Films with (11-20) faces that contain boron: density of states near the Fermi level and work function

This table contains calculated values of density of states near the Fermi level and work function for 8 films with (11-20) faces that contain boron. All calculations were done in VASP using PBEsol.

| crystal | crystal structure | film | DOS within 0.2 eV of the Fermi level (states/eV per atom) | work function (eV) |
|---|---|---|---|---|
| Y2ZrB6(11-20) | – | 10 Å, Zr at the surface | 0.598 | 3.9 |
| Ta10B3P5C2(11-20) | – | 8 Å, C at the surface | 0.547 | 4.3 |
| Y2Sc3B5C5(11-20) | – | 7 Å, Y at the surface | 0.367 | 2.6 |
| Sc2Zr3B10(11-20) | – | 8 Å, Sc at the surface | 0.395 | 3.7 |
| Cr3W2B10(11-20) | – | 7 Å, W at the surface | 0.695 | 5.2 |
| Ta10Al2B3P5(11-20) | – | 8 Å, Al at the surface | 0.625 | 4.7 |
| VReB4(11-20) | P-6m2 | 4.3 Å | 0.643 | 4.8 |
| YB2(11-20) | – | 10 Å, Y at the surface | 0.478 | 3.0 |

Crystals with a larger work function mostly also have a higher density of states near the Fermi level. Ta10B3P5C2(11-20) has a larger work function than Y2ZrB6(11-20) (4.3 eV against 3.9 eV), but its density of states near the Fermi level is lower (0.547 states/eV per atom against 0.598 states/eV per atom). The density of states near the Fermi level ranges from 0.367 states/eV per atom for Y2Sc3B5C5(11-20) to 0.695 states/eV per atom for Cr3W2B10(11-20).